### Table of minimum direct gaps for crystals that contain sodium

I ran PBE calculations in CP2K for 14 crystals that contain sodium, and the table gives the minimum direct gaps that came out of them. Unlike the other columns, the mean atomic mass follows from the formula alone.

\begin{tabular}{lrrr}
\hline
crystal & structure & minimum direct gap (eV) & mean atomic mass (u) \\
\hline
Ba2NaLiAs2 & P-62m & 0.7 & 76 \\
NaLiO & I4/mmm & 2.0 & 15 \\
KNaSe & Pnma & 2.0 & 47 \\
KNaNbSbO6 & F-43m & 2.1 & 37 \\
NaSn2BiO6 & C2/m & 2.1 & 57 \\
Na4SnO4 & P-1 & 2.2 & 31 \\
NaLiO & half-Heusler & 2.9 & 15 \\
NaCaLaI6 & P312 & 3.1 & 107 \\
Na2BrF & Pmmn & 3.2 & 36 \\
Na5I2Cl3 & C2/m & 3.5 & 48 \\
NaI & rock salt & 3.6 & 75 \\
Na3AsH6O7 & R3 & 4.1 & 15 \\
Na4Br3Cl & Pm-3m & 4.2 & 46 \\
NaLiCl2O8 & Amm2 & 5.6 & 19 \\
\hline
\end{tabular}

I find the largest minimum direct gap for NaLiCl2O8, 5.6 eV, and the smallest for Ba2NaLiAs2, 0.7 eV. The minimum direct gap and the mean atomic mass do not appear to be related in any clear way here. The mean minimum direct gap is 4.4 eV for the 3 crystals that contain chlorine and 2.5 eV for all other crystals here.